# Table of density and mean nearest-neighbour distance for crystals that contain lanthanum

For 15 crystals that contain lanthanum, the density and mean nearest-neighbour distance were calculated with PET-OMat-S using UPET. The values are given below. The column with the mean atomic mass is derived from the formula, not from the calculated results.

```json
[
  {"crystal": "LaYRh2As2 (Pmm2)", "mean atomic mass (u)": 97.2, "density (g/cm³)": 7.57, "mean nearest-neighbour distance (Å)": 2.67},
  {"crystal": "LaTl3 (Cu3Au type)", "mean atomic mass (u)": 188.0, "density (g/cm³)": 10.58, "mean nearest-neighbour distance (Å)": 3.47},
  {"crystal": "La2AlRuO6 (I4/m)", "mean atomic mass (u)": 50.2, "density (g/cm³)": 7.03, "mean nearest-neighbour distance (Å)": 2.04},
  {"crystal": "LaScO3 (P3m1)", "mean atomic mass (u)": 46.4, "density (g/cm³)": 5.43, "mean nearest-neighbour distance (Å)": 2.19},
  {"crystal": "La3Fe4Ru4B6 (Fmm2)", "mean atomic mass (u)": 65.2, "density (g/cm³)": 8.21, "mean nearest-neighbour distance (Å)": 2.25},
  {"crystal": "LaSi2 (I4_1/amd)", "mean atomic mass (u)": 65.0, "density (g/cm³)": 4.97, "mean nearest-neighbour distance (Å)": 2.62},
  {"crystal": "La4MnFeCo2Si4 (I-42m)", "mean atomic mass (u)": 74.7, "density (g/cm³)": 6.12, "mean nearest-neighbour distance (Å)": 2.57},
  {"crystal": "Ba2LaVO6 (I4/m)", "mean atomic mass (u)": 56.1, "density (g/cm³)": 5.96, "mean nearest-neighbour distance (Å)": 2.15},
  {"crystal": "LaPd2P2 (I4/mmm)", "mean atomic mass (u)": 82.7, "density (g/cm³)": 7.73, "mean nearest-neighbour distance (Å)": 2.55},
  {"crystal": "LaSmNi2Rh2 (Imm2)", "mean atomic mass (u)": 102.1, "density (g/cm³)": 9.73, "mean nearest-neighbour distance (Å)": 2.75},
  {"crystal": "LaCuSn (P6_3/mmc)", "mean atomic mass (u)": 107.1, "density (g/cm³)": 7.09, "mean nearest-neighbour distance (Å)": 2.89},
  {"crystal": "LaGdPd4 (F-43m)", "mean atomic mass (u)": 120.3, "density (g/cm³)": 10.07, "mean nearest-neighbour distance (Å)": 2.91},
  {"crystal": "LaSi2 (P4_332)", "mean atomic mass (u)": 65.0, "density (g/cm³)": 4.87, "mean nearest-neighbour distance (Å)": 2.64},
  {"crystal": "LaPrAl2Si2 (Imm2)", "mean atomic mass (u)": 65.0, "density (g/cm³)": 4.79, "mean nearest-neighbour distance (Å)": 2.72},
  {"crystal": "La2AuPt3SiSn3 (P1)", "mean atomic mass (u)": 144.4, "density (g/cm³)": 10.51, "mean nearest-neighbour distance (Å)": 2.69}
]
```

The largest mean nearest-neighbour distance in the table is found for LaTl3 (3.47 Å), and the smallest mean nearest-neighbour distance for La2AlRuO6 (2.04 Å). A higher mean atomic mass mostly goes together with a larger mean nearest-neighbour distance in this table.

Exceptions exist, such as LaPd2P2 compared with LaPrAl2Si2. The mean atomic mass of LaPd2P2 (82.7 u) is higher than that of LaPrAl2Si2 (65.0 u), but its mean nearest-neighbour distance (2.55 Å) is smaller than 2.72 Å. Likewise, for La3Fe4Ru4B6 and LaSi2 (I4_1/amd) the mean atomic mass is higher for La3Fe4Ru4B6 (65.2 u against 65.0 u), while the mean nearest-neighbour distance of La3Fe4Ru4B6 is smaller (2.25 Å against 2.62 Å).